Point defects in crystals that contain bismuth: maximum gap near the Fermi level and maximum shift of a host atom

This table covers 11 point defects in crystals that contain bismuth. Its columns give the maximum gap near the Fermi level and maximum shift of a host atom. The numbers come from PBE+D3(BJ) calculations run in VASP.

| crystal | crystal structure | defect | max. gap near the Fermi level (eV) | max. shift of a host atom (Å) |
|---|---|---|---|---|
| Bi2Sb2Te3Se3 | Pm | Se vacancy (next to 2 Bi and 4 Sb), cell of 29 atoms | 0.4 | 0.49 |
| BiSb3Te4Se2 | Cm | Te vacancy (site 1 of 4), cell of 29 atoms | 0.2 | 0.34 |
| Bi3SbTe5S | Cm | Bi vacancy (site 3 of 3), cell of 29 atoms | 0.4 | 0.31 |
| BiSb3Te5Se | R3m | Te vacancy (site 4 of 5), cell of 29 atoms | 0.2 | 0.26 |
| PbBi4Te7 | P-3m1 | Te vacancy (site 3 of 4), cell of 35 atoms | 0.4 | 0.22 |
| Bi2Te3 | R-3m | Li interstitial, +1% biaxial strain in the (0001) plane, cell of 36 atoms | 0.2 | 0.19 |
| BiTeI | P3m1 | H interstitial, cell of 28 atoms | 0.6 | 0.16 |
| BiSbTe3 | R3m | Bi vacancy, cell of 34 atoms | 0.3 | 0.15 |
| BiSbS3 | Cm | S vacancy (next to 2 Sb), cell of 29 atoms | 0.3 | 0.14 |
| BiSbSe3 | R3m | Se vacancy (next to 3 Sb), cell of 34 atoms | 0.4 | 0.12 |
| Bi2Te2Se | R3m | Te-on-Se antisite, cell of 35 atoms | 0.3 | 0.08 |

The maximum gap near the Fermi level does not rise or fall in any clear way with the maximum shift of a host atom. For these crystals, the two seem unrelated.